# A table of films that contain germanium with mean nearest-neighbour distance and surface energy

We ran PET-OMAD-S+D3(BJ) in UPET on 9 films that contain germanium. What came out is the mean nearest-neighbour distance and surface energy you see in the table.

| crystal | crystal structure | film | mean nearest-neighbour distance (Å) | surface energy (J/m²) |
|---|---|---|---|---|
| GeO2(0001) | P3_121 | 5.6 Å | 1.700 | 1.93 |
| Ge3N4(0001) | P6_3/m | 7.7 Å | 1.791 | 2.41 |
| AlGeP(11-20) | P3m1 | 9.8 Å | 2.348 | 1.30 |
| Sr2Ca2SiGe(100) | Pmn2_1 | 9.8 Å | 2.957 | 0.98 |
| MgGeSe3(11-20) | R3c | 9.9 Å | 2.431 | 0.39 |
| ZrGeO4(001) | I4_1/a | 5.3 Å | 1.830 | 1.41 |
| ZnGeN2(010) | P2_1/c | 12.7 Å | 1.860 | 1.74 |
| Sc2GeTe2Se2(100) | Imm2 | 11.2 Å | 2.614 | 0.54 |
| Ru2SiGe(001) | P2_1 | 9.5 Å | 2.379 | 3.27 |

The surface energy runs from 0.39 J/m² for MgGeSe3(11-20) up to 3.27 J/m² for Ru2SiGe(001). Put the mean nearest-neighbour distance next to the surface energy. Mostly, when one goes up, the other goes down. Here's an exception. The mean nearest-neighbour distance of Ru2SiGe(001), 2.379 Å, is larger than the 1.830 Å of ZrGeO4(001). Even so, the surface energy of Ru2SiGe(001) is higher: 3.27 J/m², where ZrGeO4(001) has 1.41 J/m². Compare AlGeP(11-20) and Ru2SiGe(001). The mean nearest-neighbour distance is almost the same, 2.348 Å and 2.379 Å. The surface energy isn't: 1.30 J/m² against 3.27 J/m².